# Volume per atom, basal-plane thermal expansion coefficient at 300 K and transverse speed of sound, calculated for crystals that contain potassium

We calculated volume per atom, basal-plane thermal expansion coefficient at 300 K and transverse speed of sound for 7 crystals that contain potassium with PBEsol, running Quantum ESPRESSO. The values follow.

```
crystal           volume per atom (Å³)  basal-plane thermal expansion coefficient at 300 K (×10⁻⁶/K)  transverse speed of sound (km/s)
KYSe2 (R-3m)                    28.016                                                            13                              2.43
K2NiCl4 (P4/mmm)                27.576                                                            35                              1.94
KZnAs (P6_3/mmc)                25.696                                                             8                              2.56
KLiSe (P4/nmm)                  23.613                                                            29                              2.37
KLiS (P4/nmm)                   20.875                                                            28                              3.05
KNbO3 (R3m)                     12.818                                                             4                              3.15
KNbO2 (P6_3/mmc)                12.375                                                             7                              4.21
```

Transverse speed of sound ranges from 1.94 km/s for K2NiCl4 to 4.21 km/s for KNbO2. As a rule, though not in every case, the crystals with a larger basal-plane thermal expansion coefficient at 300 K have a lower transverse speed of sound. An exception is KLiS. Its basal-plane thermal expansion coefficient at 300 K, 28 ×10⁻⁶/K, is larger than that of KYSe2, 13 ×10⁻⁶/K, but its transverse speed of sound, 3.05 km/s, is higher than the 2.43 km/s of KYSe2.